## Computed maximum atomic spin moments for crystals of four elements

I calculated the maximum atomic spin moments of 11 crystals of four elements with r2SCAN in VASP and list the results in the table below. For the crystal structures, I relied on a prior relaxation performed with PBE+U. Unlike the other columns, the mean atomic mass requires no calculation and is derived from the formula alone.

| crystal | structure | mean atomic mass (u) | max. spin moment of an atom (μB) |
|---|---|---|---|
| Li3Cr2CuF12 | P-3 | 23 | 2.60 |
| Li2V2MnO7 | Cmcm | 24 | 4.49 |
| NaTi2FeF11 | C2/m | 26 | 3.79 |
| K2V2CoO7 | P-42_1m | 29 | 2.64 |
| NaFeGeO4 | P2_13 | 31 | 4.06 |
| MnCo3SiO7 | P6_3 | 31 | 2.73 |
| YNb2FeO8 | P2/c | 38 | 4.15 |
| LiFeAgO2 | C2/c | 41 | 3.62 |
| V2MnIn3O9 | Ama2 | 43 | 4.41 |
| Sr2NiIrO6 | I4/m | 52 | 1.72 |
| Ba5Co2BiO10 | Cm | 65 | 2.81 |

The maximum atomic spin moment ranges from 1.72 μB for Sr2NiIrO6 to 4.49 μB for Li2V2MnO7. In these data, knowing the maximum atomic spin moment of a crystal says little about its mean atomic mass. A nearly identical maximum atomic spin moment (4.49 μB for Li2V2MnO7, 4.41 μB for V2MnIn3O9) does not imply a similar mean atomic mass: the values are 24 u and 43 u.